For 10 crystals with the half-Heusler structure that contain silicon, elastic constant C11, mean nearest-neighbour distance and minimum optical phonon frequency were computed with PBEsol, using CP2K, and are collected below. The column for mean atomic mass is fixed by each formula and was not calculated.

| crystal | C11 (GPa) | mean nearest-neighbour distance (Å) | min. optical phonon at Γ (cm⁻¹) | mean atomic mass (u) |
|---|---|---|---|---|
| VCoSi | 354.1 | 2.324 | 306.0 | 46.0 |
| NiRuSi | 223.4 | 2.369 | 228.4 | 62.6 |
| TiCoSi | 260.3 | 2.391 | 220.4 | 45.0 |
| NiPdSi | 193.4 | 2.402 | 217.1 | 64.4 |
| TaCoSi | 382.7 | 2.415 | 271.0 | 89.3 |
| NbCoSi | 362.1 | 2.421 | 291.5 | 60.0 |
| HfNiSi | 298.1 | 2.480 | 247.8 | 88.4 |
| VMoSi | 153.9 | 2.503 | 176.7 | 58.3 |
| PtMoSi | 215.0 | 2.551 | 224.4 | 106.4 |
| HfPtSi | 257.0 | 2.617 | 186.8 | 133.9 |

Crystals with a higher minimum optical phonon frequency tend to have a higher elastic constant C11 as well, though not in every case. Not every pair follows the tendency. The minimum optical phonon frequency of VCoSi is higher than that of TaCoSi (306.0 cm⁻¹ versus 271.0 cm⁻¹), while its elastic constant C11 of 354.1 GPa is lower than the 382.7 GPa of TaCoSi. Each step down the group reduces the minimum optical phonon frequency, as the series VCoSi 306.0 cm⁻¹, NbCoSi 291.5 cm⁻¹, TaCoSi 271.0 cm⁻¹ shows. The highest minimum optical phonon frequency in the table belongs to VCoSi (306.0 cm⁻¹), the lowest minimum optical phonon frequency to VMoSi (176.7 cm⁻¹).